Entries: 9 point defects in crystals that contain sulfur. For each, change in volume per atom, substitution energy and distance to the site's neighbours as calculated with rev-vdW-DF2 (VASP 6.6.1).

```
crystal    crystal structure                      defect  change in volume (%)  substitution energy (eV)  mean distance to neighbours (Å)
As4SeS                  P3m1   I-doped, cell of 36 atoms                 3.112                    -0.615                           3.0565
SnS2               CdI2 type  Br-doped, cell of 27 atoms                 2.550                    -0.064                           2.8824
WMo3Te6S2              P-6m2   I-doped, cell of 36 atoms                 1.811                     1.037                           2.8221
TiMoTe2S2              P-6m2  Br-doped, cell of 24 atoms                 2.475                     1.171                           2.6613
WMo3Te4S4               P3m1  Br-doped, cell of 36 atoms                -0.817                     0.395                           2.6261
Ga2SeS                   R3m  Sb-doped, cell of 28 atoms                 1.839                     1.970                           2.6186
PtSeS                   P3m1  Cl-doped, cell of 36 atoms                 0.120                     0.225                           2.5700
HfWTe3S                 P3m1  Ta-doped, cell of 24 atoms                -1.449                     1.180                           2.5149
PdPtSe3S                P2_1   N-doped, cell of 24 atoms                -5.460                     2.570                           2.0524
```

The largest change in volume per atom belongs to I-doped As4SeS (3.112 %) and the smallest to N-doped PdPtSe3S (-5.460 %). Where the distance to the site's neighbours is larger, the change in volume per atom is mostly larger too. Counterexample: distance to the site's neighbours of I-doped WMo3Te6S2 is larger than that of Br-doped TiMoTe2S2 (2.8221 Å, 2.6613 Å), yet the change in volume per atom of I-doped WMo3Te6S2 is smaller (1.811 %, 2.475 %).

Defect energies: neutral defects, atoms exchanged with the pure elements.